### Crystals that contain sodium: elastic constant C13 and elastic constant C33

Listed below are the elastic constant C13 and elastic constant C33 of 7 crystals that contain sodium, as calculated with SevenNet-l3i5 in SevenNet. The column for mean atomic mass comes straight from the formula of each crystal, not from the calculations.

<table>
<tr><th>crystal</th><th>C13 (GPa)</th><th>mean atomic mass (u)</th><th>C33 (GPa)</th></tr>
<tr><td>Na4MnTe2Cl2 (I4/mmm)</td><td>9</td><td>53</td><td>15.65</td></tr>
<tr><td>Na2Mg2CS (P4mm)</td><td>1</td><td>23</td><td>42.83</td></tr>
<tr><td>Na2NbZnO4 (P-6m2)</td><td>33</td><td>34</td><td>50.44</td></tr>
<tr><td>NaAu2N (P4/mmm)</td><td>8</td><td>108</td><td>58.53</td></tr>
<tr><td>NaLaTa2O7 (P4/mmm)</td><td>43</td><td>58</td><td>115.41</td></tr>
<tr><td>NaNb2CuO6 (R3)</td><td>93</td><td>37</td><td>177.55</td></tr>
<tr><td>Na2TaNbO6 (R3)</td><td>66</td><td>42</td><td>179.36</td></tr>
</table>

A higher elastic constant C33 usually goes with a higher elastic constant C13 in this table, with some exceptions. For Na2Mg2CS and Na4MnTe2Cl2 the tendency is reversed: elastic constant C33 42.83 GPa against 15.65 GPa, elastic constant C13 1 GPa against 9 GPa, so Na2Mg2CS has the higher elastic constant C33 but the lower elastic constant C13. Averaged over the 4 crystals that contain oxygen, the elastic constant C13 is 59 GPa, against 6 GPa for the rest.